This entry lists 10 point defects in crystals that contain indium together with their defect formation energy and density of states near the Fermi level, which I obtained from PBEsol calculations in VASP.

```
crystal    crystal structure                                                                         defect  defect formation energy (eV)  DOS within 0.4 eV of the Fermi level (states/eV per atom)
Sc3In             Cu3Au type                                                   Sc vacancy, cell of 31 atoms                           1.4                                                      1.368
Nb12Al3In               Pmmm                                     Al vacancy (site 2 of 2), cell of 31 atoms                           4.0                                                      1.240
InBiSbAs                 R3m                                            As-on-Bi antisite, cell of 28 atoms                           0.0                                                      0.544
Mg10InAs                Amm2                                     Mg vacancy (site 3 of 7), cell of 35 atoms                           0.5                                                      0.394
ScTaInC               P6_3mc  Sc-on-Ta antisite, +0.8% biaxial strain in the (0001) plane, cell of 32 atoms                          -0.1                                                      0.364
InB2AsP2               I-4m2                                                    P vacancy, cell of 29 atoms                           1.2                                                      0.185
In2AsN                   R3m                                                   As vacancy, cell of 51 atoms                          -0.2                                                      0.169
InN                rock salt                                               C interstitial, cell of 33 atoms                           4.0                                                      0.129
Al3InPN3                  Cm                              In-on-Al antisite (site 1 of 3), cell of 24 atoms                           1.8                                                      0.123
In2PN                    R3m                                                    P vacancy, cell of 27 atoms                           0.3                                                      0.091
```

The 4 crystals that contain arsenic have a mean defect formation energy of 0.4 eV, the others one of 1.9 eV. I see no clear relation between the defect formation energy and the density of states near the Fermi level in this table. For the defect energies I assume neutral defects and atoms exchanged with the pure elements.